### Crystals of three elements: basal-plane lattice thermal conductivity at 300 K and c-axis phonon-limited electron mobility at 300 K

For 6 crystals of three elements, the basal-plane lattice thermal conductivity at 300 K and c-axis phonon-limited electron mobility at 300 K were calculated with r2SCAN, using VASP, and the results are collected in the following table. Mobilities combine HSE06 bands (VASP) with GGA electron–phonon couplings (Quantum ESPRESSO).

```
crystal,basal-plane lattice thermal conductivity at 300 K (W/(m K)),c-axis phonon-limited electron mobility at 300 K (cm²/(V s))
GaAlN2 (I-42d),95.7,971.79
GaAlP2 (I-42d),44.9,309.72
MgHfN2 (R-3m),23.2,265.97
Mg3BN3 (P4/mmm),19.4,103.93
MgZn2O3 (P-3m1),9.6,282.41
Sr2CaS3 (P-3m1),8.0,57.46
```

GaAlN2 stands at the upper end of the range, with a c-axis phonon-limited electron mobility at 300 K of 971.79 cm²/(V s), and Sr2CaS3 at the lower end, with 57.46 cm²/(V s). As a rule, though with some exceptions, the crystals with a higher c-axis phonon-limited electron mobility at 300 K are also those with a higher basal-plane lattice thermal conductivity at 300 K. One departure concerns MgZn2O3 and MgHfN2. With a c-axis phonon-limited electron mobility at 300 K of 282.41 cm²/(V s), MgZn2O3 exceeds MgHfN2 (265.97 cm²/(V s)), while its basal-plane lattice thermal conductivity at 300 K, at 9.6 W/(m K), is lower than that of MgHfN2, at 23.2 W/(m K).